### Band gap and lattice parameter a across crystals of space group Pmm2

For 10 crystals of space group Pmm2 the table gives band gap and lattice parameter a, each value calculated at the PBE+D3 level with VASP.

| crystal | band gap (eV) | a (Å) |
|---|---|---|
| CdHgTeSe | 0.000 | 4.5007 |
| GaInSbAs | 0.000 | 4.3258 |
| Cu6SnSb | 0.000 | 4.2674 |
| Hg4Te2SeS | 0.000 | 4.4679 |
| ZnHgTeSe | 0.000 | 4.2899 |
| SrPbAsBr | 0.283 | 4.3114 |
| MgHgTeSe | 0.482 | 4.4776 |
| Cd4Te2SeS | 0.495 | 4.4376 |
| Zn4Te2SeS | 0.959 | 4.1228 |
| CaMgAsI | 1.073 | 4.5043 |

In this table the band gap and the lattice parameter a don't show any clear relation to each other. In Zn4Te2SeS 0.959 eV, Cd4Te2SeS 0.495 eV, Hg4Te2SeS 0.000 eV, one element steps down its group while the rest stay put, and each step lowers the band gap.